## Results for crystals that contain iron: Fermi velocity and maximum atomic spin moment

This table holds calculated values of Fermi velocity and maximum atomic spin moment for 9 crystals that contain iron. The calculations used PBEsol and were run in FLEUR MaX-R8.1. The crystal structures had been relaxed with PBE before these calculations. The mean atomic mass listed here is derived from the formula rather than calculated.

| crystal | structure | mean Fermi velocity (×10⁵ m/s) | mean atomic mass (u) | max. spin moment of an atom (μB) |
|---|---|---|---|---|
| MnFe3 | P2/m | 2.52 | 55.6 | 2.220 |
| Fe2CoNi | P4mm | 2.65 | 57.3 | 2.515 |
| Fe3Co | Cmmm | 3.49 | 56.6 | 2.541 |
| FeNi2 | I4/mmm | 3.56 | 57.7 | 2.667 |
| Fe2NiRu | P4/mmm | 1.81 | 67.9 | 2.714 |
| FeCoNiPt | Pmmm | 3.56 | 92.1 | 2.949 |
| FeNiPt2 | P4/mmm | 3.45 | 126.2 | 3.211 |
| MnFeCoPd | P4mm | 2.09 | 69.0 | 3.386 |
| MnFePt2 | P4/mmm | 4.34 | 125.2 | 3.678 |

The table shows a tendency for the maximum atomic spin moment to rise along with the mean atomic mass. An exception appears between Fe2CoNi (mean atomic mass 57.3 u, maximum atomic spin moment 2.515 μB) and Fe3Co (mean atomic mass 56.6 u, maximum atomic spin moment 2.541 μB). The mean atomic mass is higher for Fe2CoNi, but its maximum atomic spin moment is smaller. Fe2NiRu and MnFeCoPd nearly match in mean atomic mass (67.9 u and 69.0 u). In maximum atomic spin moment they are clearly apart, with 2.714 μB for Fe2NiRu and 3.386 μB for MnFeCoPd.